Listed here are 7 crystals of three elements together with their bulk modulus and band gap. The values come from PBE+D3(BJ) calculations run in the unnamed code. The mean atomic mass is not a result of the calculations. It follows directly from the formula.

\begin{tabular}{lrrr}
\hline
crystal & mean atomic mass (u) & bulk modulus (GPa) & band gap (eV) \\
\hline
LiInTe2 (chalcopyrite) & 94 & 28 & 1.5 \\
ZnAl2O4 (spinel) & 26 & 197 & 4.0 \\
BaZrO3 (cubic perovskite) & 55 & 155 & 3.2 \\
CdAl2O4 (spinel) & 33 & 181 & 2.8 \\
CsSnI3 (cubic perovskite) & 126 & 18 & 0.3 \\
MgAl2O4 (spinel) & 20 & 189 & 5.3 \\
MgO2H2 (P-3m1) & 12 & 50 & 4.5 \\
\hline
\end{tabular}

On the whole, the band gap and the bulk modulus rise together: a larger band gap mostly goes with a higher bulk modulus. One exception is MgO2H2. Its band gap of 4.5 eV is larger than the 2.8 eV of CdAl2O4, but its bulk modulus, 50 GPa, is lower than that of CdAl2O4, 181 GPa. Taking only the 3 crystals that contain aluminium, the bulk modulus averages 189 GPa. The remaining crystals average 63 GPa. The bulk modulus is highest for ZnAl2O4 and lowest for CsSnI3, with values of 197 GPa and 18 GPa.

As is common for PBE+D3(BJ), the calculated band gaps are likely smaller than measured ones.